Calculated formation energy, mean nearest-neighbour distance and density of crystals that contain lead

I ran MACE-MPA-0 calculations in MACE for 10 crystals that contain lead, and the table below gives the formation energy, mean nearest-neighbour distance and density that came out of them. The mean atomic mass in the table is not a result of the calculations but follows directly from the formula.

```json
[
  {"crystal": "SiGePbC (P3m1)", "formation energy (eV/atom)": 0.60, "mean nearest-neighbour distance (Å)": 2.11, "density (g/cm³)": 6.65, "mean atomic mass (u)": 80.0},
  {"crystal": "AgSnPb (Fmmm)", "formation energy (eV/atom)": 0.02, "mean nearest-neighbour distance (Å)": 3.04, "density (g/cm³)": 9.37, "mean atomic mass (u)": 144.6},
  {"crystal": "Mg4PbSb2P2 (P4/mmm)", "formation energy (eV/atom)": -0.24, "mean nearest-neighbour distance (Å)": 2.69, "density (g/cm³)": 4.11, "mean atomic mass (u)": 67.8},
  {"crystal": "HgPbSe2 (P-4m2)", "formation energy (eV/atom)": -0.28, "mean nearest-neighbour distance (Å)": 2.82, "density (g/cm³)": 6.51, "mean atomic mass (u)": 141.4},
  {"crystal": "Cd3Pb3Te5S (Pmmm)", "formation energy (eV/atom)": -0.32, "mean nearest-neighbour distance (Å)": 3.08, "density (g/cm³)": 7.21, "mean atomic mass (u)": 135.7},
  {"crystal": "CuPbSO (Pmmm)", "formation energy (eV/atom)": -0.38, "mean nearest-neighbour distance (Å)": 2.33, "density (g/cm³)": 7.12, "mean atomic mass (u)": 79.7},
  {"crystal": "Cd5PbSe6 (P3m1)", "formation energy (eV/atom)": -0.59, "mean nearest-neighbour distance (Å)": 2.72, "density (g/cm³)": 5.40, "mean atomic mass (u)": 103.6},
  {"crystal": "Ca2TiPbO6 (Fm-3m)", "formation energy (eV/atom)": -2.41, "mean nearest-neighbour distance (Å)": 2.15, "density (g/cm³)": 5.30, "mean atomic mass (u)": 43.1},
  {"crystal": "HfTi2Pb3O9 (P-3m1)", "formation energy (eV/atom)": -2.53, "mean nearest-neighbour distance (Å)": 2.12, "density (g/cm³)": 8.66, "mean atomic mass (u)": 69.3},
  {"crystal": "CaTi2PbO6 (I4mm)", "formation energy (eV/atom)": -2.87, "mean nearest-neighbour distance (Å)": 1.98, "density (g/cm³)": 5.35, "mean atomic mass (u)": 43.9}
]
```

Of all the crystals in the table, Cd3Pb3Te5S has the largest mean nearest-neighbour distance, at 3.08 Å, while CaTi2PbO6 has the smallest, at 1.98 Å. The mean nearest-neighbour distance follows the mean atomic mass fairly well, in the sense that crystals whose mean atomic mass is higher mostly have a larger mean nearest-neighbour distance too. SiGePbC and Mg4PbSb2P2 go against the trend. With a mean atomic mass of 80.0 u, SiGePbC lies above Mg4PbSb2P2 at 67.8 u, while its mean nearest-neighbour distance is smaller, at 2.11 Å against 2.69 Å.